**Calculated minimum optical phonon frequency, maximum zone-centre phonon frequency without LO shift and bulk modulus of crystals of space group C2/m that contain ruthenium**

Below are 13 crystals of space group C2/m that contain ruthenium with their minimum optical phonon frequency, maximum zone-centre phonon frequency without LO shift and bulk modulus, calculated with PET-OMat-S using UPET. The mean atomic mass comes straight from the formula, not from the calculations.

| crystal | min. optical phonon at Γ (cm⁻¹) | max. phonon at Γ, no LO shift (cm⁻¹) | mean atomic mass (u) | bulk modulus (GPa) |
|---|---|---|---|---|
| Na2CoRuO4 | 143 | 529 | 33.75 | 94 |
| Ni3RuSi8 | 90 | 387 | 41.82 | 158 |
| Co2NiRuSi8 | 90 | 364 | 41.86 | 155 |
| Ru2PbAs2H2O10 | 42 | 3140 | 42.42 | 86 |
| Al5Co2Ru3 | 140 | 367 | 55.60 | 186 |
| HfIrRu2O8 | 76 | 727 | 58.40 | 231 |
| Al8PtRh2Ru | 55 | 390 | 59.82 | 128 |
| Fe6Ru | 108 | 288 | 62.31 | 141 |
| Al3Cu3Ru4 | 40 | 345 | 67.59 | 180 |
| Co3Ru | 115 | 237 | 69.47 | 144 |
| Ir3RuSi8 | 71 | 364 | 75.20 | 182 |
| Rh5Ru | 125 | 234 | 102.60 | 253 |
| CoIr2Ru3 | 105 | 224 | 124.43 | 275 |

- The maximum zone-centre phonon frequency without LO shift is highest for Ru2PbAs2H2O10 (3140 cm⁻¹) and lowest for CoIr2Ru3 (224 cm⁻¹).
- On the whole, the maximum zone-centre phonon frequency without LO shift drops as the mean atomic mass rises, though not in every case.
- Al8PtRh2Ru and Co2NiRuSi8 run the other way. The mean atomic mass of Al8PtRh2Ru, at 59.82 u, is higher than the 41.86 u of Co2NiRuSi8, yet the maximum zone-centre phonon frequency without LO shift of Al8PtRh2Ru is higher, at 390 cm⁻¹ against 364 cm⁻¹.
- The mean atomic mass of Co2NiRuSi8 (41.86 u) is close to that of Ru2PbAs2H2O10 (42.42 u). Their maximum zone-centre phonon frequency without LO shift, however, differs clearly, at 364 cm⁻¹ against 3140 cm⁻¹.
- Averaged over the 3 crystals that contain oxygen, the maximum zone-centre phonon frequency without LO shift is 1465 cm⁻¹. For the others it is 320 cm⁻¹.